This table collects the calculated formation energy and density of states near the Fermi level of 7 crystals of space group R-3m. GPAW serves for all calculations, which use r2SCAN.

```
crystal,formation energy (eV/atom),DOS within 0.2 eV of the Fermi level (states/eV per atom)
Zr2CN,-1.57,0.243
ZrHfSe4,-1.19,0.216
ZrNbC2,-0.91,0.307
TiNbC2,-0.90,0.301
LiBi,-0.36,0.341
GaInTe2,-0.31,0.429
GaInBi2,0.08,0.574
```

A higher formation energy mostly goes with a higher density of states near the Fermi level in this set. One exception is ZrHfSe4: its formation energy is higher than that of Zr2CN (-1.19 eV/atom against -1.57 eV/atom), yet its density of states near the Fermi level is lower (0.216 states/eV per atom against 0.243 states/eV per atom).

The table spans density of states near the Fermi level values between 0.216 states/eV per atom, for ZrHfSe4, and 0.574 states/eV per atom, for GaInBi2. We split the table into the 3 crystals that contain zirconium and the others. Their mean density of states near the Fermi level is 0.255 states/eV per atom and 0.411 states/eV per atom, respectively.